We calculate the minimum direct gaps of 16 crystals that contain lanthanum with r2SCAN in VASP, and the table below gives the results. A relaxation with PBE provides the crystal structures for these calculations. We take the mean atomic mass from the formula, not from the calculations.

| crystal | structure | minimum direct gap (eV) | mean atomic mass (u) |
|---|---|---|---|
| LaYO3 | P3m1 | 4.893 | 55.2 |
| La2WO6 | I-42m | 4.548 | 62.0 |
| LaCl3 | P6_3/m | 4.456 | 61.3 |
| La2O3 | Pbcn | 4.443 | 65.2 |
| LaAlO3 | Imma | 4.398 | 42.8 |
| La5YO9 | P3m1 | 4.288 | 61.8 |
| KLaZr2O6 | Pmm2 | 4.098 | 45.6 |
| LaGaO3 | Imma | 4.064 | 51.3 |
| RbLaO2 | R-3m | 3.912 | 64.1 |
| La2YTaO7 | Cmmm | 3.783 | 60.0 |
| LaBr3 | P6_3/m | 3.590 | 94.7 |
| La3NbO7 | Cmcm | 3.470 | 56.5 |
| LaInO3 | Pnma | 3.280 | 60.3 |
| LaI3 | P6_3/m | 2.620 | 129.9 |
| LaNbO4 | P-4m2 | 2.405 | 49.3 |
| LaHfNO2 | Pmma | 1.712 | 72.7 |

LaYO3 has the largest minimum direct gap in the table, 4.893 eV, and LaHfNO2 has the smallest minimum direct gap, 1.712 eV. For these crystals, the mean atomic mass tells us little about the minimum direct gap: the two show no clear relation. Down the group, the minimum direct gap drops step by step: LaCl3 4.456 eV, LaBr3 3.590 eV, LaI3 2.620 eV.